Using VASP at the PBEsol+SOC level, we obtained the maximum atomic orbital moment and maximum atomic spin moment of 8 crystals of three elements, as listed below. All calculations were performed on structures relaxed beforehand with PBEsol. The column of mean atomic masses follows from the composition alone and required no calculation.

```
crystal,mean atomic mass (u),max. orbital moment of an atom (μB),max. spin moment of an atom (μB)
Al2NiS4 (C2/m),34.41,0.087,0.992
MgVO2 (C2/m),26.81,0.026,2.160
MgVS2 (C2/m),34.84,0.033,2.300
Mn3CdGe2 (P6/mmm),70.41,0.014,2.340
MgVSe2 (C2/m),58.30,0.024,2.409
GdInO3 (P3m1),64.01,0.017,6.730
GdGaO3 (C2/m),54.99,0.016,6.733
GdNbO4 (I4_1/a),52.36,0.015,6.742
```

With few exceptions, the maximum atomic spin moment is smaller where the maximum atomic orbital moment is larger. One departure from this trend involves GdInO3 and Mn3CdGe2: although the maximum atomic orbital moment of GdInO3 is larger (0.017 μB versus 0.014 μB), its maximum atomic spin moment, 6.730 μB, is larger than that of Mn3CdGe2, 2.340 μB. Moving down the group in the series MgVO2 2.160 μB, MgVS2 2.300 μB, MgVSe2 2.409 μB, the maximum atomic spin moment rises at every step.